**A table of volume per atom and density for crystals that contain gallium**

Using the unnamed code with PBE, I calculated the volume per atom and density of 13 crystals that contain gallium, and these are the values. The mean atomic mass requires no calculation beyond the formula itself.

| crystal | structure | mean atomic mass (u) | volume per atom (Å³) | density (g/cm³) |
|---|---|---|---|---|
| AlGaSbAs | P3m1 | 73.35 | 26.7 | 4.6 |
| AlGa2As3 | Imm2 | 65.20 | 23.6 | 4.6 |
| AlGaAsN | R3m | 46.41 | 16.2 | 4.7 |
| GaInAsP | P3m1 | 72.61 | 25.1 | 4.8 |
| AlGa4Sb3AsP | Cm | 77.71 | 26.6 | 4.8 |
| Ga4PN3 | P3m1 | 43.99 | 13.8 | 5.3 |
| Ga4AsN3 | P-43m | 49.48 | 14.3 | 5.7 |
| AlGaIn3Sb3N2 | Cm | 83.45 | 23.9 | 5.8 |
| ScGaInN3 | Imm2 | 45.25 | 11.5 | 6.5 |
| GaIn4Bi5 | R3m | 157.39 | 38.9 | 6.7 |
| GaIn6Sb | P-6m2 | 110.05 | 26.9 | 6.8 |
| Lu2Ga8Pd | P4/mmm | 92.19 | 18.6 | 8.2 |
| Lu2Ga8Fe | P4/mmm | 87.60 | 17.6 | 8.3 |

- At the top of the range in volume per atom is GaIn4Bi5 with 38.9 Å³, at the bottom ScGaInN3 with 11.5 Å³.
- The mean atomic mass and the volume per atom tend to go together: a higher mean atomic mass mostly comes with a larger volume per atom.
- Compared with AlGaSbAs, Lu2Ga8Pd has a higher mean atomic mass (92.19 u against 73.35 u) and still a volume per atom that is smaller (18.6 Å³ against 26.7 Å³).
- The 5 crystals that contain nitrogen have a mean volume per atom of 15.9 Å³, the others one of 25.5 Å³.